Table of density and net spin moment per atom for crystals that contain iron

For 6 crystals that contain iron, the density and net spin moment per atom were calculated with PBEsol, using VASP, and are summarised in the table.

| crystal | structure | density (g/cm³) | net moment per atom (μB) |
|---|---|---|---|
| FeCo2Pd3 | Pmm2 | 10.6 | 1.238 |
| Fe5Co3 | C2/m | 8.6 | 2.227 |
| TaFeO4 | P2_1/c | 7.5 | 0.810 |
| NaHf2FeO6 | I-42m | 7.4 | 0.500 |
| CrFe2B3 | Amm2 | 6.8 | 0.572 |
| FePO3 | R3m | 3.6 | 0.000 |

- The net spin moment per atom and the density tend to rise together, with a larger net spin moment per atom usually accompanied by a higher density.
- An exception is seen for Fe5Co3 and FeCo2Pd3: Fe5Co3 has the larger net spin moment per atom of the two (2.227 μB against 1.238 μB), yet its density is lower (8.6 g/cm³ against 10.6 g/cm³).
- Among the 3 crystals that contain oxygen, the net spin moment per atom averages 0.437 μB, against 1.346 μB among the others.
- At the ends of the range of the net spin moment per atom stand Fe5Co3 (2.227 μB) and FePO3 (0.000 μB).